**Minimum direct gaps of crystals that contain zinc**

For 14 crystals that contain zinc, I ran PBE+D3(BJ) calculations in CP2K and collected the minimum direct gaps in the table below. The crystal structures were relaxed with PBE beforehand, and these calculations use those geometries. Unlike the other columns, the mean atomic mass comes from the formula, not from the calculations.

<table>
<tr><th>crystal</th><th>structure</th><th>mean atomic mass (u)</th><th>minimum direct gap (eV)</th></tr>
<tr><td>ZnAl2O4</td><td>spinel</td><td>26</td><td>3.84</td></tr>
<tr><td>Mg2ZnO3</td><td>Immm</td><td>27</td><td>3.27</td></tr>
<tr><td>ZnAlGaO4</td><td>R3m</td><td>32</td><td>1.73</td></tr>
<tr><td>MgZn3O4</td><td>R-3m</td><td>36</td><td>1.42</td></tr>
<tr><td>ZnGeO3</td><td>C2/c</td><td>37</td><td>2.19</td></tr>
<tr><td>MgZn5O6</td><td>P31m</td><td>37</td><td>1.07</td></tr>
<tr><td>ZnO</td><td>P6_3mc</td><td>41</td><td>0.65</td></tr>
<tr><td>MgZn3S4</td><td>R-3m</td><td>44</td><td>0.45</td></tr>
<tr><td>Zn3P2</td><td>P4_2/nmc</td><td>52</td><td>0.31</td></tr>
<tr><td>Mg6ZnSnSe8</td><td>C2/m</td><td>60</td><td>1.40</td></tr>
<tr><td>ZnSe</td><td>P6_3mc</td><td>72</td><td>1.12</td></tr>
<tr><td>Cs2Zn3TeN2</td><td>P6/mmm</td><td>77</td><td>0.41</td></tr>
<tr><td>ZnTe</td><td>P6_3mc</td><td>96</td><td>1.06</td></tr>
<tr><td>Ba4Zn2Bi2AsP</td><td>Cm</td><td>120</td><td>0.35</td></tr>
</table>

The minimum direct gap and the mean atomic mass tend to move in opposite directions in this table. ZnTe and Zn3P2 go against this: the minimum direct gap of ZnTe is larger (1.06 eV against 0.31 eV), yet its mean atomic mass is higher (96 u against 52 u). Zn3P2 sits at the low end with a minimum direct gap of 0.31 eV, and ZnAl2O4 at the high end with 3.84 eV. The 7 crystals that contain oxygen have a mean minimum direct gap of 2.02 eV, against 0.73 eV for the rest. Compare MgZn5O6 and ZnTe: almost equal in minimum direct gap (1.07 eV vs. 1.06 eV), yet the mean atomic mass differs clearly (37 u vs. 96 u).